### Fermi velocity and density of states near the Fermi level in crystals of space group R-3m, computed values

Calculated values only: Fermi velocity and density of states near the Fermi level of 15 crystals of space group R-3m, obtained with GPAW at the PBE level. Structures used here were first relaxed at the PBEsol level. Mean atomic mass follows from the chemical formula alone and is given for comparison.

```json
[
  {"crystal": "TiCuO2", "mean Fermi velocity (×10⁵ m/s)": 2.99, "DOS within 0.2 eV of the Fermi level (states/eV per atom)": 0.57, "mean atomic mass (u)": 35.85},
  {"crystal": "TiMoN2", "mean Fermi velocity (×10⁵ m/s)": 5.45, "DOS within 0.2 eV of the Fermi level (states/eV per atom)": 0.54, "mean atomic mass (u)": 42.96},
  {"crystal": "CoAg", "mean Fermi velocity (×10⁵ m/s)": 3.46, "DOS within 0.2 eV of the Fermi level (states/eV per atom)": 1.04, "mean atomic mass (u)": 83.40},
  {"crystal": "NaVS2", "mean Fermi velocity (×10⁵ m/s)": 0.81, "DOS within 0.2 eV of the Fermi level (states/eV per atom)": 1.04, "mean atomic mass (u)": 34.51},
  {"crystal": "ZrCu", "mean Fermi velocity (×10⁵ m/s)": 3.98, "DOS within 0.2 eV of the Fermi level (states/eV per atom)": 1.04, "mean atomic mass (u)": 77.39},
  {"crystal": "GaAlAs2", "mean Fermi velocity (×10⁵ m/s)": 7.39, "DOS within 0.2 eV of the Fermi level (states/eV per atom)": 0.50, "mean atomic mass (u)": 61.64},
  {"crystal": "Ag2Bi", "mean Fermi velocity (×10⁵ m/s)": 10.80, "DOS within 0.2 eV of the Fermi level (states/eV per atom)": 0.31, "mean atomic mass (u)": 141.57},
  {"crystal": "Bi2SbCl", "mean Fermi velocity (×10⁵ m/s)": 6.88, "DOS within 0.2 eV of the Fermi level (states/eV per atom)": 0.64, "mean atomic mass (u)": 143.79},
  {"crystal": "NiGe", "mean Fermi velocity (×10⁵ m/s)": 4.29, "DOS within 0.2 eV of the Fermi level (states/eV per atom)": 0.66, "mean atomic mass (u)": 65.66},
  {"crystal": "PtTe", "mean Fermi velocity (×10⁵ m/s)": 8.15, "DOS within 0.2 eV of the Fermi level (states/eV per atom)": 0.46, "mean atomic mass (u)": 161.34},
  {"crystal": "HgCdTe2", "mean Fermi velocity (×10⁵ m/s)": 6.48, "DOS within 0.2 eV of the Fermi level (states/eV per atom)": 0.52, "mean atomic mass (u)": 142.05},
  {"crystal": "TaNbSi2", "mean Fermi velocity (×10⁵ m/s)": 4.92, "DOS within 0.2 eV of the Fermi level (states/eV per atom)": 0.63, "mean atomic mass (u)": 82.51},
  {"crystal": "Nb2SiC", "mean Fermi velocity (×10⁵ m/s)": 4.85, "DOS within 0.2 eV of the Fermi level (states/eV per atom)": 0.67, "mean atomic mass (u)": 56.48},
  {"crystal": "ZnHgSe2", "mean Fermi velocity (×10⁵ m/s)": 4.94, "DOS within 0.2 eV of the Fermi level (states/eV per atom)": 0.39, "mean atomic mass (u)": 105.98},
  {"crystal": "TaRu", "mean Fermi velocity (×10⁵ m/s)": 4.25, "DOS within 0.2 eV of the Fermi level (states/eV per atom)": 1.18, "mean atomic mass (u)": 141.01}
]
```

Between Ag2Bi (0.31 states/eV per atom) and TaRu (1.18 states/eV per atom) lies the whole spread of density of states near the Fermi level in this table. In general, the density of states near the Fermi level falls as the Fermi velocity rises, with a few departures. Nb2SiC and TiCuO2 go against this: Nb2SiC has the higher Fermi velocity (4.85 ×10⁵ m/s against 2.99 ×10⁵ m/s), yet its density of states near the Fermi level is higher, 0.67 states/eV per atom against 0.57 states/eV per atom.